Minimum direct gap and volume per atom of crystals that contain oxygen

Below are 10 crystals that contain oxygen with their minimum direct gap and volume per atom. I computed every value in SIESTA 5.4.2 at the AM05 level.

| crystal | structure | minimum direct gap (eV) | volume per atom (Å³) |
|---|---|---|---|
| Cu2O | Pn-3m | 0.497 | 12.670 |
| MgCdO2 | P3m1 | 0.824 | 14.351 |
| ScAu2BiO4 | P-3m1 | 1.876 | 15.908 |
| CaSnO3 | I4/mcm | 1.972 | 12.830 |
| SnSiO4 | Pnc2 | 2.130 | 9.922 |
| NbInO4 | I-4m2 | 2.304 | 14.192 |
| YCuO2 | P6_3/mmc | 2.717 | 15.242 |
| Ba2YNbO6 | Fm-3m | 2.914 | 15.053 |
| LaAlO3 | cubic perovskite | 3.555 | 10.823 |
| Zr3HfO8 | P1 | 3.664 | 11.611 |

I find the largest volume per atom for ScAu2BiO4 (15.908 Å³) and the smallest volume per atom for SnSiO4 (9.922 Å³). In this table I see no clear relation between the minimum direct gap and the volume per atom.